The following table covers 8 crystals that contain silver. Their minimum direct gaps are not measured values but results of LAK calculations that I carried out with VASP. Before these calculations, I relaxed the crystal structures with PBEsol. I obtained the mean atomic mass from the formula, not from the calculations.

| crystal | structure | minimum direct gap (eV) | mean atomic mass (u) |
|---|---|---|---|
| Cs4LiV2AgO8 | Cm | 3.56 | 54.8 |
| AgPS3 | C2/m | 2.00 | 47.0 |
| Ag2GeO2 | C2/c | 1.93 | 64.1 |
| AlAgO2 | Pna2_1 | 1.72 | 41.7 |
| AgBi2S3Cl | P2_1/m | 1.68 | 93.9 |
| CuAgO | Cmme | 0.80 | 62.5 |
| AgAuS | Cmcm | 0.76 | 112.3 |
| RbHfAgTe3 | P2_1/m | 0.47 | 125.8 |

Cs4LiV2AgO8 has the largest minimum direct gap in the table, at 3.56 eV, while RbHfAgTe3 has the smallest, at 0.47 eV. The table shows a general trend of lower mean atomic masses in crystals with larger minimum direct gaps. Compared with AlAgO2, Cs4LiV2AgO8 has a larger minimum direct gap, 3.56 eV against 1.72 eV. Its mean atomic mass, however, is higher: 54.8 u for Cs4LiV2AgO8 and 41.7 u for AlAgO2.